A table of gap between filled and empty levels, outward shift of the neighbours and maximum shift of a host atom for oxygen vacancies in crystals that contain oxygen

Using Quantum ESPRESSO with PBEsol, the gap between filled and empty levels, outward shift of the neighbours and maximum shift of a host atom were calculated for 10 oxygen vacancies in crystals that contain oxygen, and the table below gives the values.

| crystal | crystal structure | defect | gap between filled and empty levels (eV) | mean outward shift of neighbours (Å) | max. shift of a host atom (Å) |
|---|---|---|---|---|---|
| SiGeO4 | Pc | O vacancy (site 4 of 4), cell of 23 atoms | 4.50 | -0.3 | 0.45 |
| YScSi2O7 | C2 | O vacancy (site 3 of 4), cell of 32 atoms | 3.83 | -0.3 | 0.31 |
| SiGeSn2O8 | Immm | O vacancy (next to 1 Ge, 1 Si and 1 Sn), cell of 23 atoms | 1.64 | -0.2 | 0.72 |
| YTaO4 | P2/c | O vacancy (3-fold site), cell of 23 atoms | 1.00 | -0.1 | 0.19 |
| HfTiPb2O6 | P4mm | O vacancy (next to 2 Hf), cell of 29 atoms | 0.84 | 0.2 | 0.47 |
| MgRh2O4 | spinel | O vacancy, cell of 27 atoms | 0.72 | -0.1 | 0.14 |
| La5YO9 | Cm | O vacancy (site 9 of 9), cell of 29 atoms | 0.51 | 0.0 | 0.07 |
| Cr2CoO4 | spinel | O vacancy, cell of 27 atoms | 0.00 | -0.1 | 0.22 |
| Mg2Pd3O8 | P6_3mc | O vacancy (next to 3 Pd), cell of 25 atoms | 0.00 | -0.1 | 0.06 |
| Ba2HfTiO6 | Amm2 | O vacancy (next to 1 Hf and 1 Ti), cell of 29 atoms | 0.00 | 0.0 | 0.09 |

- Averaged over the 3 crystals that contain silicon, the gap between filled and empty levels is 3.32 eV. For the remaining crystals the mean is 0.44 eV.
- On the whole, a larger gap between filled and empty levels goes with a larger maximum shift of a host atom in this table.
- Against this trend, the O vacancy in SiGeO4 has a larger gap between filled and empty levels than the O vacancy in SiGeSn2O8 (4.50 eV and 1.64 eV), but a maximum shift of a host atom that is smaller, 0.45 Å as opposed to 0.72 Å.